### Formation energy and effective hole mass of crystals that contain selenium

The following table collects the formation energy and effective hole mass for 8 crystals that contain selenium. Every entry comes from a calculation with rVV10 in VASP 6.6.1.

```
crystal     structure  formation energy (eV/atom)  hole mass (mₑ)
Cr2SiGeSe6         R3                       -0.38           2.156
ThSe3          P2_1/m                       -1.34           2.051
H6Se4C13          P-1                        0.18           1.970
WMo3Te4Se4       Imm2                       -0.33           1.395
Mo2SeS3          P3m1                       -0.86           0.821
Al2Se5           C2/m                       -0.57           0.811
SnPbSeS        Pmc2_1                       -0.57           0.789
Ge2SeS         Pmc2_1                       -0.34           0.553
```

In this set of crystals, knowing the formation energy tells us little about the effective hole mass. Reading down the effective hole mass column, Cr2SiGeSe6 has the largest value at 2.156 mₑ, and Ge2SeS has the smallest at 0.553 mₑ.